This table covers 9 crystals of space group Cc that contain oxygen. Their band gap on the k-point mesh, formation energy and maximum atomic spin moment were calculated with PBE+U using VASP 6.6.1. A gap below 0.1 eV counts as zero.

```json
[
  {"crystal": "LuFeO3", "gap on the k-point mesh (eV)": 1.75, "formation energy (eV/atom)": -2.935, "max. spin moment of an atom (μB)": 4.26},
  {"crystal": "CaNbFeO5", "gap on the k-point mesh (eV)": 2.72, "formation energy (eV/atom)": -2.756, "max. spin moment of an atom (μB)": 4.21},
  {"crystal": "SrCr2SiO6", "gap on the k-point mesh (eV)": 1.29, "formation energy (eV/atom)": -2.730, "max. spin moment of an atom (μB)": 2.98},
  {"crystal": "MgV4NiO8", "gap on the k-point mesh (eV)": 1.86, "formation energy (eV/atom)": -2.438, "max. spin moment of an atom (μB)": 1.88},
  {"crystal": "Sr3CoPtO6", "gap on the k-point mesh (eV)": 2.28, "formation energy (eV/atom)": -2.326, "max. spin moment of an atom (μB)": 2.69},
  {"crystal": "CaNi2SiO6", "gap on the k-point mesh (eV)": 0.55, "formation energy (eV/atom)": -2.097, "max. spin moment of an atom (μB)": 1.97},
  {"crystal": "Fe4Sb2O9", "gap on the k-point mesh (eV)": 0.81, "formation energy (eV/atom)": -1.719, "max. spin moment of an atom (μB)": 3.75},
  {"crystal": "NiAs3O9", "gap on the k-point mesh (eV)": 1.41, "formation energy (eV/atom)": -1.393, "max. spin moment of an atom (μB)": 2.20},
  {"crystal": "VNi3Ag2O8", "gap on the k-point mesh (eV)": 0.00, "formation energy (eV/atom)": -1.152, "max. spin moment of an atom (μB)": 1.76}
]
```

Of the crystals listed, VNi3Ag2O8 has the highest formation energy, -1.152 eV/atom, and LuFeO3 the lowest, -2.935 eV/atom. In most cases, a crystal whose maximum atomic spin moment is larger has a lower formation energy.

Fe4Sb2O9 runs against this tendency: its maximum atomic spin moment of 3.75 μB is larger than that of MgV4NiO8 (1.88 μB), yet its formation energy, -1.719 eV/atom, is higher than the -2.438 eV/atom of MgV4NiO8. The 4 crystals that contain nickel have a mean formation energy of -1.770 eV/atom. The others average -2.493 eV/atom.